Listed below are 6 films that contain oxygen with their ionisation energy, minimum direct gap and electron affinity, as obtained from PBEsol calculations in CP2K 2026.2. Lattice parameters and atomic positions come from an earlier relaxation with LDA.

| crystal | crystal structure | film | ionisation energy (eV) | minimum direct gap (eV) | electron affinity (eV) |
|---|---|---|---|---|---|
| LiNbO3(11-20) | R3c | 7.6 Å | 7.3 | 2.68 | 4.622 |
| InGaZnO4(11-20) | R3m | 4.9 Å | 5.8 | 1.19 | 4.641 |
| ZrO2(100) | P4_2/nmc | 10.7 Å | 5.8 | 3.46 | 2.315 |
| Cu3AgO2(110) | Cmce | 8.7 Å | 5.6 | 0.25 | 5.354 |
| MgO(001) | rock salt | 8.3 Å | 5.2 | 3.85 | 1.336 |
| HfO2(010) | P2_1/c | 7.7 Å | 3.6 | 2.02 | 1.583 |

Crystals with a larger electron affinity tend to have a smaller minimum direct gap. The tendency does not hold in every case. Compare LiNbO3(11-20) and HfO2(010): the former has the larger electron affinity (4.622 eV against 1.583 eV), but its minimum direct gap is larger (2.68 eV against 2.02 eV).